## Calculated work function and density of states near the Fermi level of films that contain carbon

In the table that follows, each of 8 films that contain carbon is listed with its work function and density of states near the Fermi level, as calculated in SIESTA with AM05. The crystal structures used here had been relaxed beforehand with another method, PBE.

| crystal | crystal structure | film | work function (eV) | DOS within 0.2 eV of the Fermi level (states/eV per atom) |
|---|---|---|---|---|
| Co2SeC(100) | Pmn2_1 | 8.3 Å | 5.111 | 0.551 |
| CrTeC(100) | Pmn2_1 | 8.5 Å | 4.216 | 0.394 |
| ZrTa2C3(001) | Immm | 9.6 Å | 4.088 | 0.338 |
| NbSiC2(11-20) | R3m | 9.6 Å | 3.751 | 0.331 |
| Hf2TaNbC4(010) | C2/m | 4.8 Å | 3.541 | 0.552 |
| Ti2SiC(100) | P2_1/m | 14.0 Å | 3.275 | 0.636 |
| Ti2CN(10-10) | P-3m1 | 5.2 Å | 2.354 | 0.672 |
| Ba2ScAsC(11-20) | P-6m2 | 6.3 Å | 1.844 | 0.710 |

If we order the crystals by work function, the density of states near the Fermi level mostly decreases along the list, so a larger work function tends to come with a lower density of states near the Fermi level. Co2SeC(100) and NbSiC2(11-20) go against this tendency. Co2SeC(100) has the larger work function (5.111 eV against 3.751 eV), yet its density of states near the Fermi level is higher: 0.551 states/eV per atom against 0.331 states/eV per atom. Of all the crystals in the table, Co2SeC(100) has the largest work function, 5.111 eV, and Ba2ScAsC(11-20) the smallest, 1.844 eV.